Calculations with PBE0@PBE in GPAW gave the band gaps of 8 crystals with the spinel structure, which are listed in the table. Before these calculations, all structures were relaxed with PBEsol. No calculation was needed for the mean atomic mass, which followed from the formula.

| crystal | mean atomic mass (u) | band gap (eV) |
|---|---|---|
| CaY2Se4 | 76.25 | 3.8 |
| MgAl2O4 | 20.32 | 7.8 |
| MgAl2Se4 | 56.31 | 3.2 |
| MgGa2O4 | 32.54 | 5.8 |
| MgAl2S4 | 29.50 | 4.2 |
| ZnAl2O4 | 26.19 | 6.7 |
| Y2CdSe4 | 86.59 | 2.2 |
| ZnGa2O4 | 38.40 | 5.1 |

Where the band gap was larger, the mean atomic mass was mostly lower. An example that did not follow was CaY2Se4 against MgAl2Se4. The band gap was 3.8 eV for CaY2Se4 and 3.2 eV for MgAl2Se4, yet the mean atomic mass of CaY2Se4 (76.25 u) was higher than that of MgAl2Se4 (56.31 u).